**A table of mean nearest-neighbour distance and density for crystals of three elements**

For 13 crystals of three elements, the following table gives the mean nearest-neighbour distance and density as calculated with MACE-MPA-0 in MACE 0.3.16. The mean atomic mass is included for reference and follows from the formula alone.

| crystal | structure | mean nearest-neighbour distance (Å) | density (g/cm³) | mean atomic mass (u) |
|---|---|---|---|---|
| Pb4Te3S | C2/m | 3.15 | 7.76 | 155.5 |
| InCuTe2 | C2/m | 2.86 | 7.09 | 108.4 |
| In2SbAs | R3m | 2.73 | 5.37 | 106.6 |
| CaMgSe2 | C2/m | 2.70 | 3.24 | 55.6 |
| SrAg2Si2 | I4/mmm | 2.67 | 5.73 | 71.9 |
| Ga5Sb4As | I-4m2 | 2.64 | 5.29 | 91.1 |
| CaPd2P2 | I4/mmm | 2.50 | 6.14 | 63.0 |
| ZnHg3S4 | P-43m | 2.46 | 6.56 | 99.4 |
| Al5As3P2 | I-4m2 | 2.42 | 3.15 | 42.2 |
| Sr2ZrO4 | I4/mmm | 2.19 | 4.92 | 47.2 |
| HfTiO4 | P-42_1m | 1.99 | 6.88 | 48.4 |
| PbPN3 | Amm2 | 1.75 | 6.10 | 56.0 |
| TiGe3O8 | P3m1 | 1.74 | 2.45 | 32.8 |

A higher mean atomic mass mostly goes with a larger mean nearest-neighbour distance here, although the trend is not strict. Not every crystal fits, though. ZnHg3S4 has a higher mean atomic mass than CaMgSe2 (99.4 u against 55.6 u), yet a smaller mean nearest-neighbour distance (2.46 Å against 2.70 Å).

With mean atomic mass values of 55.6 u and 56.0 u, CaMgSe2 and PbPN3 are hard to tell apart, but their mean nearest-neighbour distance of 2.70 Å and 1.75 Å sets them clearly apart. The mean nearest-neighbour distance ranges from 1.74 Å for TiGe3O8 up to 3.15 Å for Pb4Te3S.